## Results for films with (001) faces that contain silicon, work function and density of states near the Fermi level

For 11 films with (001) faces that contain silicon, work function and density of states near the Fermi level were computed with LDA, using GPAW 26.7.0, and are collected below. For the structures, a prior PBE relaxation was used.

| crystal | crystal structure | film | work function (eV) | DOS within 0.2 eV of the Fermi level (states/eV per atom) |
|---|---|---|---|---|
| PtSi(001) | Pnma | 12.0 Å | 4.91 | 0.302 |
| W2MoSi6(001) | Immm | 14.5 Å | 5.15 | 0.437 |
| NiSi(001) | – | 8 Å, Si at the surface | 4.75 | 0.528 |
| Mo3Si2Ge4(001) | – | 12 Å, Si at the surface | 4.59 | 0.537 |
| Ta2NbSi3Ge3(001) | C2 | 20.1 Å | 4.58 | 0.587 |
| TiVSi4(001) | P2/c | 8.1 Å | 4.38 | 0.652 |
| TiSiGe(001) | C2/c | 10.9 Å | 4.19 | 0.700 |
| TiSi2(001) | Fddd | 8.6 Å | 3.93 | 0.773 |
| Ti2AlRu2Si(001) | – | 7 Å, Al at the surface | 3.93 | 0.849 |
| TiSi(001) | Pnma | 10.0 Å | 4.29 | 0.883 |
| WSi2(001) | I4/mmm | 3.9 Å | 4.64 | 1.142 |

Mean work function: 4.14 eV for the 5 crystals that contain titanium, 4.77 eV for all others. Sorting by density of states near the Fermi level roughly reverses the order by work function, with a higher density of states near the Fermi level usually meaning a smaller work function. Not every pair follows the tendency. The density of states near the Fermi level of WSi2(001) is higher than that of TiSiGe(001) (1.142 states/eV per atom versus 0.700 states/eV per atom), while its work function of 4.64 eV is larger than the 4.19 eV of TiSiGe(001).